The table lists the bulk modulus and shear modulus of 11 crystals of space group P2/c. All values were calculated with SevenNet-l3i5 in SevenNet 0.13.0.

| crystal | bulk modulus (GPa) | shear modulus (GPa) |
|---|---|---|
| Mg2SO4 | 33.13 | 17.5 |
| Pb4SeS3 | 50.51 | 23.5 |
| GaInAg2O4 | 118.19 | 33.7 |
| TaNb2In | 142.68 | 36.8 |
| SnSiO3 | 66.18 | 43.6 |
| YNbO4 | 139.88 | 59.1 |
| NbGaO4 | 184.77 | 62.2 |
| AlGaCu2O4 | 157.88 | 62.2 |
| NbAlO4 | 195.21 | 67.7 |
| Ta3NbC4 | 317.11 | 158.6 |
| TiTaV2C4 | 287.28 | 160.0 |

Ta3NbC4 has the highest bulk modulus in the table, at 317.11 GPa. Mg2SO4 has the lowest bulk modulus, at 33.13 GPa. The shear modulus mostly goes up with the bulk modulus. GaInAg2O4 and SnSiO3 run the other way. The bulk modulus of GaInAg2O4, at 118.19 GPa, is higher than the 66.18 GPa of SnSiO3, yet the shear modulus of GaInAg2O4 is lower, at 33.7 GPa against 43.6 GPa. Crystals that contain tantalum (3 of them) average 249.02 GPa in bulk modulus, against 118.22 GPa for the remainder.